A table of distance to the site's neighbours and change in volume per atom for point defects in crystals that contain tellurium

We used UPET with PET-MAD-S 1.6 to calculate the distance to the site's neighbours and change in volume per atom of 8 point defects in crystals that contain tellurium, and the table summarizes what came out.

```json
[
  {"crystal": "GaIn3GeTe5", "crystal structure": "Imm2", "defect": "As-doped, cell of 30 atoms", "mean distance to neighbours (Å)": 2.7954, "change in volume (%)": -1.671},
  {"crystal": "ZnHgTeSe", "crystal structure": "R3m", "defect": "14.3% Au", "mean distance to neighbours (Å)": 2.6674, "change in volume (%)": -1.359},
  {"crystal": "SnPb2TeSe2", "crystal structure": "C2/m", "defect": "Ga-doped, cell of 30 atoms", "mean distance to neighbours (Å)": 3.0790, "change in volume (%)": -0.940},
  {"crystal": "Sn2Pb4Te5Se", "crystal structure": "P3m1", "defect": "Au-doped, cell of 36 atoms", "mean distance to neighbours (Å)": 3.1420, "change in volume (%)": -0.407},
  {"crystal": "Zn4Hg2Te3Se3", "crystal structure": "P3m1", "defect": "Sb-doped, cell of 36 atoms", "mean distance to neighbours (Å)": 2.5855, "change in volume (%)": -0.340},
  {"crystal": "Rh3Te2", "crystal structure": "Cmcm", "defect": "8.33% Br", "mean distance to neighbours (Å)": 2.7371, "change in volume (%)": 0.157},
  {"crystal": "CdPbTeSe", "crystal structure": "R3m", "defect": "14.3% Au, −0.5% biaxial strain in the (0001) plane", "mean distance to neighbours (Å)": 3.0064, "change in volume (%)": 0.796},
  {"crystal": "MgHgTe2", "crystal structure": "R3m", "defect": "Na-doped, cell of 28 atoms", "mean distance to neighbours (Å)": 2.9654, "change in volume (%)": 0.871}
]
```

Sorting the crystals by distance to the site's neighbours gives no clear ordering of the change in volume per atom.